### Maximum atomic spin moment and band gap of crystals of space group I4/mmm that contain fluorine

Calculations with PBEsol in GPAW were carried out for 10 crystals of space group I4/mmm that contain fluorine, and the resulting maximum atomic spin moment and band gap are collected in the table. Measured band gaps are usually larger than those obtained with PBEsol.

```
crystal  max. spin moment of an atom (μB)  band gap (eV)
Cs2MnF4                               4.4          2.407
K2MnF4                                4.4          1.941
Rb3CrF6                               2.7          1.917
Rb3MnF6                               3.6          1.027
Rb3FeF6                               4.1          0.947
Cs2CuF4                               0.7          0.000
K2CoF4                                2.6          0.000
Rb3CoF6                               3.1          0.000
CuF                                   0.1          0.000
K2CuF4                                0.4          0.000
```

The 3 crystals that contain manganese have a mean band gap of 1.792 eV. For the remaining crystals it is 0.409 eV. Band gap and maximum atomic spin moment follow each other loosely: the crystals with a larger band gap are mostly those with a larger maximum atomic spin moment. Exceptions exist, such as Rb3CrF6 compared with Rb3FeF6. The band gap of Rb3CrF6 (1.917 eV) is larger than that of Rb3FeF6 (0.947 eV), but its maximum atomic spin moment (2.7 μB) is smaller than 4.1 μB.